# Properties of crystals of space group C2/c: transverse speed of sound, volume per atom and bulk modulus

Using UPET 0.3.1, the transverse speed of sound, volume per atom and bulk modulus of 10 crystals of space group C2/c were calculated with PET-MAD-S 1.6. The results are tabulated below.

```
crystal,transverse speed of sound (km/s),volume per atom (Å³),bulk modulus (GPa)
TiO2,2.2,16.15,33
YScAlN3,5.2,11.64,181
HfZn3AlGa2,2.6,17.80,86
Hf3NbN4,3.2,11.48,231
AlAgW2O8,2.7,11.20,138
Sn3TeSe2,1.9,29.19,42
Ta3WC4,3.2,10.91,279
BaTiS4,2.1,27.98,34
AlHgW2O8,2.4,11.60,82
AlCuW2O8,2.8,10.41,164
```

Crystals with a higher transverse speed of sound mostly have a higher bulk modulus as well. An exception is seen for TiO2 and Sn3TeSe2: TiO2 has the higher transverse speed of sound of the two (2.2 km/s against 1.9 km/s), yet its bulk modulus is lower (33 GPa against 42 GPa). The highest transverse speed of sound in the table is found for YScAlN3 (5.2 km/s), the lowest for Sn3TeSe2 (1.9 km/s).